Distance to the site's neighbours and density of states near the Fermi level of point defects in crystals that contain niobium

Below are 17 point defects in crystals that contain niobium. For each one, the table shows the distance to the site's neighbours and density of states near the Fermi level that come out of our PBE+D3(BJ) calculations in VASP.

```
crystal     crystal structure                      defect  mean distance to neighbours (Å)  DOS within 0.4 eV of the Fermi level (states/eV per atom)
NbMoSe4                 P-6m2                      25% Cl                             2.52                                                        0.0
NbMoS4                  P-6m2  Bi-doped, cell of 24 atoms                             2.65                                                        0.2
ZrHfNbS6                   Cm                     5.56% P                             2.52                                                        0.3
NbW2MoSe8                P3m1   I-doped, cell of 36 atoms                             2.78                                                        0.3
Nb2CS2                   R-3m                    12.5% Ta                             2.34                                                        0.3
NbMo3Se4S4               P3m1  Br-doped, cell of 36 atoms                             2.60                                                        0.3
NbSnSeS3                 P3m1   W-doped, cell of 24 atoms                             2.49                                                        0.3
NbMoSe2S2               P-6m2  Cl-doped, cell of 24 atoms                             2.53                                                        0.3
Nb2Mo2Se7S               P3m1                    16.7% Sb                             2.72                                                        0.3
Nb2W2Se7S                  Pm                    14.3% Sb                             2.94                                                        0.4
HfNbS4                  P-3m1                     6.25% N                             2.04                                                        0.4
NbWMo2Se8                P3m1                    16.7% Al                             2.58                                                        0.4
NbWS4                   P-6m2   N-doped, cell of 24 atoms                             2.02                                                        0.4
NbSnS4                  P-3m1  In-doped, cell of 24 atoms                             2.57                                                        0.4
TaNbSe2S2               P-6m2  Sc-doped, cell of 24 atoms                             2.56                                                        0.6
NbWSe4                  P-6m2                      25% Cl                             2.57                                                        0.7
NbTeSe                   P3m1                      25% Sb                             2.91                                                        0.8
```

Of all these crystals, N-doped NbWS4 shows the smallest distance to the site's neighbours at 2.02 Å, while Nb2W2Se7S with 14.3% Sb reaches 2.94 Å, the largest distance to the site's neighbours here. If we plot density of states near the Fermi level against distance to the site's neighbours for these crystals, we get no clear pattern. If we split the table, the 11 crystals that contain selenium average 2.65 Å in distance to the site's neighbours, while the rest average 2.36 Å. For Nb2W2Se7S with 14.3% Sb we find a distance to the site's neighbours of 2.94 Å and a density of states near the Fermi level of 0.4 states/eV per atom. For NbTeSe with 25% Sb the distance to the site's neighbours is about the same, 2.91 Å, but the density of states near the Fermi level is clearly different, 0.8 states/eV per atom.